We calculated the effective electron mass and electronic permittivity of 20 crystals of four elements with PBE, using VASP, and collected the results in the table below.

| crystal | structure | electron mass (mₑ) | electronic relative permittivity |
|---|---|---|---|
| Ca2CrWO8 | I-4m2 | 2.33 | 3.35 |
| Cs2NaYCl6 | Fm-3m | 1.70 | 2.69 |
| ZrTiGe2O8 | P2 | 1.67 | 4.88 |
| Zr2HfTiO8 | Pmm2 | 1.29 | 6.09 |
| K2ZrB2O6 | R-3m | 1.08 | 3.17 |
| SrTi2SnO6 | P4mm | 0.91 | 5.84 |
| NaLiCl2O8 | Amm2 | 0.71 | 2.22 |
| LuY2ScO6 | R3 | 0.66 | 4.27 |
| CaZr2PbO6 | P4/mmm | 0.66 | 5.68 |
| CaNbAsO6 | P312 | 0.65 | 4.30 |
| SrTi2SnO6 | Fm-3m | 0.62 | 7.86 |
| K2PH4N | Pm | 0.44 | 2.78 |
| CsLi6BiO6 | R-3m | 0.44 | 4.12 |
| Cs2AgBiCl6 | Fm-3m | 0.37 | 3.99 |
| PbSbAsO6 | P312 | 0.37 | 4.52 |
| ScAlGa2O6 | R3 | 0.36 | 4.27 |
| Si3Ge2SnN8 | Pm | 0.36 | 5.00 |
| K2TaSbO6 | Fm-3m | 0.35 | 4.60 |
| BaCdSO | R3m | 0.23 | 5.97 |
| MgGa4CdO8 | F-43m | 0.23 | 4.14 |

- The range of electronic permittivity runs from 2.22 for NaLiCl2O8 up to 7.86 for SrTi2SnO6 (Fm-3m).
- The effective electron mass does not follow the electronic permittivity in any clear way.
- Averaged over the 4 crystals that contain titanium, the electronic permittivity is 6.17. For the others it is 4.07.